Calculated band gap and density for crystals of space group I4/mmm that contain lead

The table lists the band gap and density of 6 crystals of space group I4/mmm that contain lead, all calculated with PBE in VASP 6.6.1.

```
crystal     band gap (eV)  density (g/cm³)
ScPb2                 0.0             9.37
Zr2Pb2O3              0.0             8.95
Sn2Pb                 0.0             8.39
Pb5Te2Se3             0.4             7.86
PbS                   0.5             7.33
Cs2PbI2Cl2            2.5             4.09
```

The band gap and the density largely run against each other: a larger band gap usually comes with a lower density.